# Computed values of formation energy and mean nearest-neighbour distance for crystals that contain titanium

The table lists the formation energy and mean nearest-neighbour distance of 13 crystals that contain titanium, as calculated with LDA in SIESTA.

```
crystal	formation energy (eV/atom)	mean nearest-neighbour distance (Å)
Ti2Ta (P3m1)	0.068	2.71
TiIr7 (Fm-3m)	-0.391	2.69
TiNbMo2 (Imm2)	-0.148	2.68
Hf3TiS8 (Cmmm)	-1.406	2.55
TiTaSi2 (Cmmm)	-0.462	2.54
ZrTi3Si4 (Pm)	-0.898	2.48
Ti2CuRu (P2_1/m)	-0.212	2.47
TiMoSe2S2 (P3m1)	-1.081	2.44
KTiSeO (Pmm2)	-1.768	2.21
TiWN2 (Pmm2)	-1.687	2.13
CaTi2PbO6 (I-42m)	-3.215	2.05
TiIrO4 (Cmmm)	-2.318	1.95
TiNbO4 (I4_1/a)	-3.208	1.90
```

The mean nearest-neighbour distance is largest for Ti2Ta, at 2.71 Å, and smallest for TiNbO4, at 1.90 Å. The formation energy broadly follows the mean nearest-neighbour distance: where the mean nearest-neighbour distance is larger, the formation energy is mostly higher too. An exception is found in Hf3TiS8 and Ti2CuRu: although the mean nearest-neighbour distance of Hf3TiS8 is larger (2.55 Å against 2.47 Å), its formation energy is lower than that of Ti2CuRu (-1.406 eV/atom against -0.212 eV/atom).